Calculated values of effective electron mass, effective hole mass and mean nearest-neighbour distance follow for 10 crystals that contain tellurium. Method: r2SCAN. Program: unnamed code.

| crystal | electron mass (mₑ) | hole mass (mₑ) | mean nearest-neighbour distance (Å) |
|---|---|---|---|
| Zn5TeSeS3 (R3m) | 0.164 | 0.32 | 2.382 |
| Zn5Hg2Te6Se (Imm2) | 0.078 | 0.37 | 2.623 |
| ZnCd3Te4 (P3m1) | 0.101 | 0.25 | 2.768 |
| Te6Br2O11 (Cmcm) | 0.924 | 1.11 | 2.036 |
| MgHgTe2 (I-42d) | 0.122 | 0.27 | 2.809 |
| Mg6TeSe5 (P3m1) | 0.219 | 0.55 | 2.592 |
| AlCd2AgTe4 (Amm2) | 0.111 | 0.28 | 2.706 |
| Zn5Te2Se2S (R3m) | 0.139 | 0.27 | 2.458 |
| Mg2ZnCd2HgTe6 (P1) | 0.123 | 0.27 | 2.750 |
| Mg2Cd2HgTe5 (R3m) | 0.098 | 0.23 | 2.817 |

Crystals with a larger effective hole mass mostly have a smaller mean nearest-neighbour distance. An exception: Zn5Hg2Te6Se has a larger effective hole mass than Zn5Te2Se2S (0.37 mₑ, 0.27 mₑ), but a larger mean nearest-neighbour distance (2.623 Å, 2.458 Å). Mg2Cd2HgTe5 has the largest mean nearest-neighbour distance in the table, at 2.817 Å. Te6Br2O11 has the smallest, at 2.036 Å.